### The minimum optical phonon frequency, elastic constant C11, volume per atom and shear modulus of crystals that contain platinum

We calculated the minimum optical phonon frequency, elastic constant C11, volume per atom and shear modulus of 12 crystals that contain platinum with MACE-MPA-0 in MACE 0.3.16, and the results are listed below.

| crystal | structure | min. optical phonon at Γ (cm⁻¹) | C11 (GPa) | volume per atom (Å³) | shear modulus (GPa) |
|---|---|---|---|---|---|
| Al2Pt | antifluorite | 224 | 152.6 | 17.40 | 37 |
| PtRhSi | half-Heusler | 202 | 365.5 | 15.07 | 77 |
| NiPtSi | I-4m2 | 180 | 238.5 | 14.12 | 51 |
| AgPt3 | Cu3Au type | 101 | 235.6 | 15.89 | 59 |
| CoNi2PtMo4 | P4/mmm | 86 | 330.3 | 13.65 | 94 |
| V6PdPt | Pm-3 | 84 | 290.1 | 13.85 | 75 |
| Fe4Co3Pt | P4/mmm | 75 | 273.9 | 12.29 | 74 |
| NiCu2Pt | R-3m | 63 | 296.6 | 12.90 | 65 |
| MnFe2Pt9 | P4/mmm | 62 | 335.2 | 15.06 | 94 |
| Ta2Al3Pt | R-3m | 59 | 344.1 | 15.47 | 100 |
| Th2Au3Pt | P-6m2 | 38 | 166.8 | 22.73 | 10 |
| PtPbTeS | R3m | 19 | 88.9 | 24.32 | 9 |

If you sort the crystals by elastic constant C11, the shear modulus generally climbs along with it, if not at every single step. Not every crystal fits, though. PtRhSi has a higher elastic constant C11 than CoNi2PtMo4 (365.5 GPa against 330.3 GPa), yet a lower shear modulus (77 GPa against 94 GPa).